Computed defect formation energy and maximum shift of a host atom for point defects in crystals that contain silicon

Here are the defect formation energy and maximum shift of a host atom I calculated for 11 point defects in crystals that contain silicon, using r2SCAN as implemented in VASP 6.6.1.

```
crystal,crystal structure,defect,defect formation energy (eV),max. shift of a host atom (Å)
Mg2Si,antifluorite,"Cu interstitial, cell of 25 atoms",1.055,0.025
MoSi4C5,P3m1,"C vacancy (site 5 of 5), cell of 39 atoms",0.898,0.209
CrSiTe3,–,"Cr vacancy, sheet, cell of 29 atoms",3.048,0.185
TiPd5Si,P4/mmm,"Ti-on-Pd antisite (12-fold site), cell of 28 atoms",1.164,0.068
SiGe3Sn2N8,Pm,"Si-on-Ge antisite (site 1 of 3), cell of 28 atoms",-2.736,0.133
Hf3Si3P8,C2,"Hf-on-Si antisite (6-fold site), cell of 28 atoms",-2.693,0.163
Si,P6_3/mmc,"Si interstitial, cell of 37 atoms",3.938,0.069
K6Si2O7,P2_1/c,"O vacancy (site 4 of 4), cell of 29 atoms",6.184,0.124
TiSiC2,P3m1,"Ti vacancy (site 3 of 3), cell of 35 atoms",7.817,0.214
NbSi2,P6_222,"Si vacancy, cell of 26 atoms",1.738,0.101
CoSi,P2_13,"B interstitial, cell of 33 atoms",3.349,0.305
```

Between the defect formation energy and the maximum shift of a host atom I can see no clear relation in this table. Of all the crystals in the table, the B interstitial in CoSi has the largest maximum shift of a host atom, at 0.305 Å, while the Cu interstitial in Mg2Si has the smallest, at 0.025 Å.